Survey of surface energy and mean nearest-neighbour distance across films with (11-20) faces that contain cobalt

This section reports calculated surface energy and mean nearest-neighbour distance for 11 films with (11-20) faces that contain cobalt. All values come from CHGNet 0.3.0 calculations carried out in the chgnet package.

```
crystal        crystal structure   film  surface energy (J/m²)  mean nearest-neighbour distance (Å)
CoPdO2(11-20)               R-3m  5.7 Å                   0.62                               1.9095
CoAg(11-20)              WC type  5.4 Å                   0.69                               2.4719
LiCoO2(11-20)               R-3m  8.5 Å                   0.78                               1.9255
CoPt(11-20)                 R-3m  9.3 Å                   1.32                               2.5453
Al2Co(11-20)           CdI2 type  4.1 Å                   1.36                               2.3237
CoPd(11-20)                 R-3m  4.0 Å                   1.40                               2.5079
FeCoPt(11-20)               P3m1  4.0 Å                   1.42                               2.4445
CoNiPt(11-20)               P3m1  6.5 Å                   1.47                               2.4509
AlCo(11-20)              WC type  4.1 Å                   1.74                               2.3480
FeCo3(11-20)               P-6m2  3.7 Å                   1.83                               2.4049
CoRh(11-20)                 R-3m  4.0 Å                   1.90                               2.4590
```

In this table the surface energy and the mean nearest-neighbour distance vary without any obvious connection to one another. The surface energy ranges from 0.62 J/m² for CoPdO2(11-20) up to 1.90 J/m² for CoRh(11-20).